# Computed values of band gap, electron affinity and ionisation energy for films with (110) faces

For 15 films with (110) faces, the band gap, electron affinity and ionisation energy were obtained from r2SCAN+D3(BJ)-ATM calculations carried out with the unnamed plane-wave code, and the results are collected in the following table.

```
crystal,crystal structure,film,band gap (eV),electron affinity (eV),ionisation energy (eV)
HfSiO4(110),I4_1/amd,11.6 Å,5.176,3.06,8.2
Mg3Zn2O5(110),I4/mmm,4.2 Å,2.729,2.41,5.1
CdGeAs2(110),I-42d,16.8 Å,0.809,4.38,5.2
C(110),diamond,"13.8 Å, H-capped",2.396,0.59,3.0
HC2N3(110),Cmc2_1,3.9 Å,2.890,3.75,6.6
Bi2SeO6(110),Ccce,5.3 Å,3.516,3.03,6.5
BSbO4(110),I4_1/amd,8.9 Å,2.204,6.30,8.5
ThSiO4(110),I4_1/amd,7.6 Å,4.624,2.61,7.2
KF(110),rock salt,3.8 Å,5.626,0.49,6.1
Ca2Ge3O8(110),C2/m,5.1 Å,3.815,3.43,7.2
ScInN2(110),P4/mmm,6.9 Å,0.148,3.66,3.8
AlCuSe2(110),I-42d,10.0 Å,1.479,4.00,5.5
K2NaAlF6(110),Fm-3m,5.7 Å,6.335,1.42,7.8
Cs2PtBr6(110),Fm-3m,7.5 Å,1.869,4.79,6.7
InAgSe2(110),I-42d,8.6 Å,1.454,4.44,5.9
```

- Among the crystals in the table, K2NaAlF6(110) has the largest band gap, at 6.335 eV, while ScInN2(110) has the smallest, at 0.148 eV.
- A larger band gap is usually accompanied by a smaller electron affinity in this table.
- An exception is HfSiO4(110) compared with C(110). Its band gap is larger: 5.176 eV versus 2.396 eV. Its electron affinity is larger: 3.06 eV versus 0.59 eV.